### Calculated values of minimum direct gaps: crystals that contain scandium

The following values of minimum direct gaps for 10 crystals that contain scandium are calculated, not measured. The calculations used PBE as implemented in GPAW. Before these calculations, the structures had been relaxed using PBEsol. Mean atomic masses are taken from the chemical formula rather than from the calculations.

```json
[
  {"crystal": "ScTaO4", "structure": "C2/m", "mean atomic mass (u)": 48, "minimum direct gap (eV)": 4.2},
  {"crystal": "Cs2LiScCl6", "structure": "R-3m", "mean atomic mass (u)": 53, "minimum direct gap (eV)": 3.9},
  {"crystal": "ScAl3Cd2O8", "structure": "R-3m", "mean atomic mass (u)": 34, "minimum direct gap (eV)": 2.6},
  {"crystal": "LaScIn2O6", "structure": "P-3m1", "mean atomic mass (u)": 51, "minimum direct gap (eV)": 2.2},
  {"crystal": "NaScTi2O6", "structure": "P4/mmm", "mean atomic mass (u)": 26, "minimum direct gap (eV)": 2.0},
  {"crystal": "ScAgSeS", "structure": "Cc", "mean atomic mass (u)": 66, "minimum direct gap (eV)": 1.9},
  {"crystal": "YSc3GaN5", "structure": "Cm", "mean atomic mass (u)": 36, "minimum direct gap (eV)": 1.2},
  {"crystal": "LiScS2", "structure": "P-6m2", "mean atomic mass (u)": 29, "minimum direct gap (eV)": 1.0},
  {"crystal": "ScGa2In3N6", "structure": "Cm", "mean atomic mass (u)": 51, "minimum direct gap (eV)": 0.9},
  {"crystal": "ScInPN", "structure": "R3m", "mean atomic mass (u)": 51, "minimum direct gap (eV)": 0.8}
]
```

The largest minimum direct gap here belongs to ScTaO4 (4.2 eV), and the smallest to ScInPN (0.8 eV). The mean atomic mass shows no obvious dependence on the minimum direct gap across the table.